For 9 point defects in crystals that contain niobium, the maximum atomic spin moment, maximum gap near the Fermi level and distance to the site's neighbours were calculated with PBE in VASP. The values are collected in the following table.

```
crystal,crystal structure,defect,max. spin moment of an atom (μB),max. gap near the Fermi level (eV),mean distance to neighbours (Å)
LaYNb2O8,C2,"H-doped, cell of 24 atoms",0.633,3.071,1.92
NaNbO3,R3c,8.33% N,0.468,1.328,1.97
TaNbO5,Pmc2_1,5% N,0.504,1.208,2.00
Ta3NbN4O4,Cm,25% C,0.277,1.214,2.01
NbAlPb2O6,Pmm2,8.33% N,0.457,0.791,2.01
Li2NbMn3O8,C2/m,"Mg-doped, cell of 28 atoms",3.461,0.909,2.10
Li16Nb2N8O,R-3,"C-doped, cell of 27 atoms",0.275,2.748,2.18
Li2TaNbO6,R3,"As-doped, cell of 40 atoms",0.284,1.328,2.65
LaNbO4,I4_1/a,"Ba-doped, cell of 24 atoms",0.078,4.124,2.69
```

With 2.69 Å, the distance to the site's neighbours of Ba-doped LaNbO4 is the largest in the table. That of H-doped LaYNb2O8, 1.92 Å, is the smallest. A crystal with a larger distance to the site's neighbours usually has a smaller maximum atomic spin moment, with some exceptions. The trend does not hold for Mg-doped Li2NbMn3O8 and NaNbO3 with 8.33% N. Although the distance to the site's neighbours of Mg-doped Li2NbMn3O8 is larger, at 2.10 Å compared with 1.97 Å, its maximum atomic spin moment is larger: 3.461 μB against 0.468 μB.